**Density of states near the Fermi level and lattice parameter a of crystals of space group I4/m that contain nitrogen**

The table below lists the density of states near the Fermi level and lattice parameter a of 10 crystals of space group I4/m that contain nitrogen, calculated with r2SCAN in VASP. Unlike the other columns, the mean atomic mass is determined by the formula alone and is not a result of the calculations.

| crystal | mean atomic mass (u) | DOS within 0.2 eV of the Fermi level (states/eV per atom) | a (Å) |
|---|---|---|---|
| V4CrN5 | 32.6 | 0.7 | 6.5861 |
| Ti4CrN5 | 31.3 | 0.4 | 6.6801 |
| Ti5CN4 | 30.7 | 0.4 | 6.7390 |
| HfV4N5 | 45.2 | 0.5 | 6.7404 |
| Ti4NbN5 | 35.4 | 0.4 | 6.7612 |
| ZrTi4N5 | 35.3 | 0.4 | 6.8260 |
| Hf4CrN5 | 83.6 | 0.3 | 7.0499 |
| Zr4CrN5 | 48.7 | 0.3 | 7.1453 |
| Hf5CN4 | 96.0 | 0.3 | 7.1808 |
| Zr4HfN5 | 61.3 | 0.3 | 7.2300 |

The largest lattice parameter a in the table is that of Zr4HfN5, at 7.2300 Å, whereas V4CrN5, at 6.5861 Å, has the smallest. In general, a larger lattice parameter a is accompanied by a lower density of states near the Fermi level. An exception is HfV4N5: its lattice parameter a (6.7404 Å) is larger than that of Ti4CrN5 (6.6801 Å), yet its density of states near the Fermi level (0.5 states/eV per atom) is higher than that of Ti4CrN5 (0.4 states/eV per atom). Those 4 crystals that contain hafnium show a mean lattice parameter a of 7.0503 Å, whereas the others show 6.7896 Å. Descending the group, the lattice parameter a shows no consistent direction (Ti4CrN5 6.6801 Å, Zr4CrN5 7.1453 Å, Hf4CrN5 7.0499 Å).